### Fermi velocity, lattice parameter a and maximum zone-centre phonon frequency without LO shift across a set of crystals of the CsCl type

Using VASP with PBEsol, the Fermi velocity, lattice parameter a and maximum zone-centre phonon frequency without LO shift were calculated for 19 crystals of the CsCl type. The table below shows what came out. The mean atomic mass is given for reference. It follows from the formula and is not something the calculations produce.

```
crystal  mean atomic mass (u)  mean Fermi velocity (×10⁵ m/s)   a (Å)  max. phonon at Γ, no LO shift (cm⁻¹)
TlHg                   202.49                           11.62  3.7509                                  62.5
NiMo                    77.32                            3.36  2.9576                                  63.0
BaCd                   124.87                            6.27  4.1467                                  90.1
TaPd                   143.69                            4.05  3.1930                                  93.8
HfPt                   186.79                            6.24  3.2870                                 107.1
LuY                    131.94                            2.69  3.8951                                 127.5
NiSn                    88.70                            6.08  3.1557                                 130.3
HfCu                   121.02                            2.64  3.1915                                 148.4
TiPt                   121.47                            4.00  3.1399                                 149.8
SrMg                    55.96                            4.68  4.1317                                 170.9
MgCd                    68.36                           12.47  3.4531                                 184.9
TiRh                    75.39                            3.54  3.0695                                 193.8
CoRh                    80.92                            2.88  2.9218                                 202.0
CuW                    123.69                            4.01  3.0011                                 205.3
CuRu                    82.31                            3.94  2.9160                                 264.6
ScAl                    35.97                            4.49  3.3460                                 290.5
VMo                     73.45                            6.88  3.0370                                 300.7
MgMo                    60.13                            3.79  3.2102                                 313.3
TiAl                    37.42                            2.72  3.1567                                 322.6
```

In this table, a higher mean atomic mass mostly comes with a lower maximum zone-centre phonon frequency without LO shift. We should read this as a tendency, since not every pair of crystals follows it. One exception is given by CuW and NiMo, with values of mean atomic mass of 123.69 u and 77.32 u and values of maximum zone-centre phonon frequency without LO shift of 205.3 cm⁻¹ and 63.0 cm⁻¹. Here the crystal with the higher mean atomic mass, CuW, has the higher maximum zone-centre phonon frequency without LO shift. Likewise, CuRu and SrMg do not fit the tendency. The mean atomic mass of CuRu (82.31 u) is higher than that of SrMg (55.96 u), while the maximum zone-centre phonon frequency without LO shift of CuRu (264.6 cm⁻¹) is higher than the maximum zone-centre phonon frequency without LO shift of SrMg (170.9 cm⁻¹). BaCd and CuW have nearly the same mean atomic mass, 124.87 u and 123.69 u, but their maximum zone-centre phonon frequency without LO shift differs clearly: 90.1 cm⁻¹ against 205.3 cm⁻¹.